### Density and mean nearest-neighbour distance of crystals that contain tantalum

PET-OMAD-S calculations in UPET gave the density and mean nearest-neighbour distance listed here for 11 crystals that contain tantalum. Unlike the other columns, the mean atomic mass is taken from the formula.

```
crystal          mean atomic mass (u)  density (g/cm³)  mean nearest-neighbour distance (Å)
TaNbW2 (Pm)                       160             16.1                                 2.76
Ta6CN5 (P2/m)                      97             15.3                                 2.17
Ta2W2Mo3 (C2/m)                   145             15.1                                 2.72
TaB (Cmcm)                         96             14.3                                 2.13
TiTa3N4 (P-6m2)                    81             12.9                                 2.18
Ta3SiC2 (P-3m1)                    99             12.9                                 2.27
TaC2 (P6/mmm)                      68             12.8                                 2.03
Ta2CN (P3m1)                       97             12.1                                 2.03
TaWPC (P3m1)                      102             10.7                                 2.16
Ta3N5 (Cmcm)                       77             10.0                                 1.99
TaVO5 (P2_1/m)                     45              5.8                                 1.80
```

The mean nearest-neighbour distance ranges from 1.80 Å for TaVO5 to 2.76 Å for TaNbW2. Where the mean nearest-neighbour distance is larger, the mean atomic mass is usually higher too. TiTa3N4 and Ta2CN are an exception. With 2.18 Å against 2.03 Å, TiTa3N4 has the larger mean nearest-neighbour distance, yet its mean atomic mass of 81 u is lower than the 97 u of Ta2CN.